Table of maximum atomic spin moments for crystals that contain phosphorus

The values of maximum atomic spin moments shown here for 13 crystals that contain phosphorus come from PBE calculations carried out in CP2K. For the structures, we used geometries relaxed with rev-vdW-DF2. The mean atomic mass was worked out from the formula of each crystal, not from the calculations.

```
crystal           max. spin moment of an atom (μB)  mean atomic mass (u)
MoPI (P-6m2)                                  0.00                  84.6
MoPF (P-6m2)                                  0.00                  48.6
NiPS3 (C2/m)                                  1.15                  37.2
LiCoPO4 (R-3)                                 2.69                  23.0
LiCoPO4 (I-4)                                 2.71                  23.0
MnPO3 (P4mm)                                  3.85                  26.8
MnPTe3 (C2/m)                                 4.04                  93.7
Mn2PBr (P-6m2)                                4.26                  55.2
Mn2P2Te3S3 (Cm)                               4.41                  65.1
MnPSe3 (C2/m)                                 4.49                  64.6
MnPS3 (C2/m)                                  4.62                  36.4
MnWP2Br2 (P-6m2)                              4.78                  76.8
MnPO3 (C2/m)                                  4.85                  26.8
```

The table shows no clear relationship between the mean atomic mass and the maximum atomic spin moment. Replacing one element by the one below it in its group gives the series MnPO3 (C2/m) 4.85 μB, MnPS3 4.62 μB, MnPSe3 4.49 μB, MnPTe3 4.04 μB, and the maximum atomic spin moment drops each time.